The table below lists the calculated change in volume per atom and substitution energy of 10 point defects in crystals that contain mercury. All values were obtained with r2SCAN+D3(BJ) in the unnamed plane-wave code.

\begin{tabular}{lrrrr}
\hline
crystal & crystal structure & defect & change in volume (\%) & substitution energy (eV) \\
\hline
Mg3ZnHg2S6 & P3m1 & Li-doped, cell of 36 atoms & -1.781 & -1.13 \\
KHgAs & P6\_3/mmc & Al-doped, cell of 24 atoms & -0.302 & 0.20 \\
InHg & R-3m & Zn-doped, +2.4\% biaxial strain in the (0001) plane, cell of 32 atoms & -0.561 & 0.45 \\
Cd3Hg3Te4Se2 & Cm & Au-doped, cell of 24 atoms & -1.459 & 0.74 \\
HgS & zinc blende & Ag-doped, cell of 54 atoms & -0.604 & 0.82 \\
InHgAsSe & R3m & Cd-doped, cell of 28 atoms & -0.293 & 1.06 \\
ZnHg3Se2S2 & Pmm2 & As-doped, cell of 32 atoms & -0.403 & 1.49 \\
CdHgTeS & P-4m2 & As-doped, cell of 32 atoms & 0.217 & 1.57 \\
Zn5HgSeS5 & P3m1 & P-doped, cell of 48 atoms & -0.015 & 2.60 \\
HgO & Pnma & N-doped, cell of 32 atoms & 0.397 & 3.55 \\
\hline
\end{tabular}

The change in volume per atom and the substitution energy largely move together, so a larger change in volume per atom mostly comes with a higher substitution energy. The trend does not hold for Al-doped KHgAs and Ag-doped HgS. Although the change in volume per atom of Al-doped KHgAs, -0.302 %, is larger than that of Ag-doped HgS, -0.604 %, its substitution energy is lower, at 0.20 eV against 0.82 eV. Among these crystals, N-doped HgO has the largest change in volume per atom at 0.397 %, while Li-doped Mg3ZnHg2S6 has the smallest at -1.781 %. The defect energies are for neutral defects, where atoms are exchanged with the pure elements.